Listed in this table are 8 films with (11-20) faces, together with their surface energy and mean nearest-neighbour distance. All values were calculated with MACE-MPA-0 using MACE 0.3.16.

```json
[
  {"crystal": "ZnTe(11-20)", "crystal structure": "wurtzite", "film": "8.7 Å", "surface energy (J/m²)": 0.2, "mean nearest-neighbour distance (Å)": 2.633},
  {"crystal": "CsRbI2(11-20)", "crystal structure": "R-3m", "film": "13.5 Å", "surface energy (J/m²)": 0.2, "mean nearest-neighbour distance (Å)": 3.720},
  {"crystal": "Ga4SbAsP2(11-20)", "crystal structure": "R3m", "film": "6.0 Å", "surface energy (J/m²)": 0.5, "mean nearest-neighbour distance (Å)": 2.413},
  {"crystal": "NaCrSe2(11-20)", "crystal structure": "R-3m", "film": "7.6 Å", "surface energy (J/m²)": 0.6, "mean nearest-neighbour distance (Å)": 2.578},
  {"crystal": "TaWN2(11-20)", "crystal structure": "P3m1", "film": "9.2 Å", "surface energy (J/m²)": 1.0, "mean nearest-neighbour distance (Å)": 1.975},
  {"crystal": "Co2NiSi6(11-20)", "crystal structure": "P-3m1", "film": "3.8 Å", "surface energy (J/m²)": 1.5, "mean nearest-neighbour distance (Å)": 2.300},
  {"crystal": "WN(11-20)", "crystal structure": "WC type", "film": "14.4 Å", "surface energy (J/m²)": 2.2, "mean nearest-neighbour distance (Å)": 2.126},
  {"crystal": "Ti2CO(11-20)", "crystal structure": "R-3m", "film": "6.0 Å", "surface energy (J/m²)": 2.7, "mean nearest-neighbour distance (Å)": 2.036}
]
```

The largest mean nearest-neighbour distance in the table belongs to CsRbI2(11-20) (3.720 Å). The smallest is that of TaWN2(11-20) (1.975 Å). Taken as a whole, the table shows a lower surface energy for crystals whose mean nearest-neighbour distance is larger. An exception is found in WN(11-20) and TaWN2(11-20). The mean nearest-neighbour distance of WN(11-20) is larger (2.126 Å against 1.975 Å), but its surface energy, at 2.2 J/m², is higher than that of TaWN2(11-20), at 1.0 J/m².